# Densities of states near the Fermi level for crystals of three elements

We calculated the densities of states near the Fermi level of 12 crystals of three elements with SCAN, using VASP 6.6.1. The values are collected below. All calculations start from structures relaxed with PBEsol. Only the mean atomic mass is not a calculated value. It is derived from the formula.

| crystal | structure | mean atomic mass (u) | DOS within 0.2 eV of the Fermi level (states/eV per atom) |
|---|---|---|---|
| Ti4Ni3Ir | P4/mmm | 70.0 | 1.14 |
| Ni2AuPb | Heusler | 130.4 | 0.57 |
| TaVS5 | I4mm | 56.0 | 0.54 |
| Cr2AlB2 | Cmmm | 30.5 | 0.53 |
| CoRuSi2 | P4/mmm | 54.0 | 0.40 |
| Hg2TeS | Ima2 | 140.2 | 0.36 |
| MnAlGe | P4/nmm | 51.5 | 0.34 |
| Mn3Ni2Pt | Cmmm | 79.5 | 0.33 |
| NaAg4Bi2 | R-3m | 124.6 | 0.28 |
| NiIrSi4 | R-3m | 60.5 | 0.20 |
| Pb2TeS | Imma | 143.5 | 0.18 |
| AgBC | P6_3/mmc | 43.6 | 0.13 |

Ti4Ni3Ir has the highest density of states near the Fermi level, at 1.14 states/eV per atom. AgBC has the lowest, at 0.13 states/eV per atom. The mean atomic mass varies without a clear pattern when the crystals are ordered by density of states near the Fermi level.